# Crystals that contain silver: density of states near the Fermi level, Fermi velocity and mean nearest-neighbour distance

Listed below are 9 crystals that contain silver. For each, the density of states near the Fermi level, Fermi velocity and mean nearest-neighbour distance were obtained by calculation with PBE in GPAW.

| crystal | DOS within 0.2 eV of the Fermi level (states/eV per atom) | mean Fermi velocity (×10⁵ m/s) | mean nearest-neighbour distance (Å) |
|---|---|---|---|
| MgCdAg2 (Heusler) | 0.272 | 13.6 | 2.90 |
| LiAg2Sn (Heusler) | 0.240 | 11.6 | 2.89 |
| ZnAg3 (Cu3Au type) | 0.278 | 11.7 | 2.89 |
| TaAgW2 (Cmm2) | 0.602 | 4.8 | 2.75 |
| Li2AlAg (F-43m) | 0.328 | 9.9 | 2.74 |
| AgW3 (Cmmm) | 0.649 | 5.1 | 2.74 |
| AgIr2W (P4/mmm) | 0.811 | 5.1 | 2.73 |
| AlAg (Pmmn) | 0.240 | 9.3 | 2.72 |
| NiAgAsBr (R3m) | 0.666 | 3.2 | 2.53 |

Crystals with a larger mean nearest-neighbour distance tend to have a higher Fermi velocity as well. The tendency does not hold for TaAgW2 and AlAg. With a mean nearest-neighbour distance of 2.75 Å, TaAgW2 exceeds AlAg (2.72 Å), but the Fermi velocity of TaAgW2, 4.8 ×10⁵ m/s, is lower than that of AlAg, 9.3 ×10⁵ m/s.

For Li2AlAg and AgIr2W, nearly equal values of mean nearest-neighbour distance (2.74 Å, 2.73 Å) are accompanied by clearly different values of Fermi velocity (9.9 ×10⁵ m/s, 5.1 ×10⁵ m/s). The largest mean nearest-neighbour distance in the table belongs to MgCdAg2, with 2.90 Å, and the smallest to NiAgAsBr, with 2.53 Å.